# Calculated density, formation energy and volume per atom for crystals that contain niobium

Let us work through a set of 10 crystals that contain niobium. Their density, formation energy and volume per atom were calculated with VASP 6.6.1 at the r2SCAN level and are listed below. One column is different: the mean atomic mass is simply taken from the formula of each crystal.

```
crystal,structure,density (g/cm³),formation energy (eV/atom),volume per atom (Å³),mean atomic mass (u)
Ba3ZrNb2O9,Cmmm,6.5,-3.320,14.135,56
CsSrNbWO6,F-43m,7.4,-2.602,13.315,59
Hf3Nb3C4,P3m1,10.0,-0.686,14.253,86
LuScTaNbO8,P2,7.1,-3.475,12.090,52
ScNb2VO8,C222,4.5,-3.071,12.698,34
TiNbSiGe,Pmm2,6.3,-0.416,15.828,60
NbSi,zinc blende,4.2,0.871,23.791,60
TaNbCr2C2,P3m1,9.4,-0.199,11.867,67
Nb3C2,P4/mbm,8.3,-0.294,12.121,61
HfNbN2,Imma,11.2,-1.597,11.128,75
```

The highest density in the table belongs to HfNbN2 (11.2 g/cm³). The lowest belongs to NbSi (4.2 g/cm³). Comparing the columns, crystals with a higher mean atomic mass mostly have a higher density as well.

A departure from this is found for NbSi and LuScTaNbO8. Although the mean atomic mass of NbSi is higher (60 u versus 52 u), its density is lower (4.2 g/cm³ versus 7.1 g/cm³). With a volume per atom of 23.791 Å³ against 12.090 Å³ for LuScTaNbO8, the roomier structure of NbSi makes it the less dense crystal, even though its atoms are heavier.